# Net spin moment per atom and formation energy for crystals of space group C2/c

15 crystals of space group C2/c, each with its net spin moment per atom and formation energy. The numbers come from my PBE+U calculations in VASP.

```
crystal      net moment per atom (μB)  formation energy (eV/atom)
Li4Fe2Cu2O7                       0.0                       -1.69
FeB2O4                            0.0                       -2.46
Cs3LiCrO4                         0.2                       -1.71
Gd3Si2P4                          2.4                       -0.74
Rb2V2O5F2                         0.0                       -2.60
SrTaFeO5                          0.0                       -2.93
CrNiF5                            0.7                       -2.67
LiVOF2                            0.0                       -2.98
NaNi2AgF7                         0.1                       -2.22
VNiF5                             0.6                       -2.79
NaCrMo2O8                         0.0                       -2.14
NiCu2F5                           0.4                       -1.85
Gd2Zn2O5                          1.6                       -2.78
CaCrGeO5                          0.2                       -2.49
Cr2Al2HgO7                        0.5                       -2.28
```

Compare VNiF5 and Gd2Zn2O5: formation energy -2.79 eV/atom and -2.78 eV/atom, nearly equal. Net spin moment per atom 0.6 μB and 1.6 μB, clearly apart. The net spin moment per atom does not track the formation energy here, as far as I can see.